This step of the workflow collects the work function, density of states near the Fermi level and surface energy of 13 films with (110) faces, each calculated with PBE using ABINIT.

| crystal | crystal structure | film | work function (eV) | DOS within 0.2 eV of the Fermi level (states/eV per atom) | surface energy (J/m²) |
|---|---|---|---|---|---|
| ScP(110) | rock salt | 11.3 Å | 4.185 | 0.2 | 1.5 |
| SrSi2(110) | I4_1/amd | 4.7 Å | 2.946 | 0.4 | 0.6 |
| KTl2Bi(110) | Heusler | 8.6 Å | 3.003 | 0.4 | 0.2 |
| PtSn4(110) | Ccce | 8.5 Å | 4.140 | 0.5 | 0.5 |
| Li(110) | bcc | 9.7 Å | 3.264 | 0.5 | 0.5 |
| W2MoSi6(110) | Fmmm | 5.9 Å | 4.841 | 0.5 | 2.4 |
| HfTiSi4(110) | F222 | 8.5 Å | 4.111 | 0.6 | 2.1 |
| Sn(110) | fcc | 8.5 Å | 3.990 | 0.6 | 0.3 |
| TaC(110) | rock salt | 4.8 Å | 4.220 | 0.7 | 3.4 |
| TiVSi4(110) | F222 | 8.1 Å | 4.140 | 0.7 | 2.3 |
| K(110) | bcc | 14.9 Å | 2.380 | 0.9 | 0.1 |
| Ta(110) | bcc | 14.1 Å | 4.746 | 1.3 | 2.4 |
| Pt(110) | fcc | 8.4 Å | 5.400 | 2.1 | 1.9 |

In this table, a higher surface energy mostly goes along with a larger work function. One exception is SrSi2(110) compared with Sn(110): its surface energy is higher, 0.6 J/m² against 0.3 J/m², but its work function of 2.946 eV is smaller than the 3.990 eV of Sn(110). Looking at the work function column, Pt(110) comes out on top with 5.400 eV and K(110) at the bottom with 2.380 eV.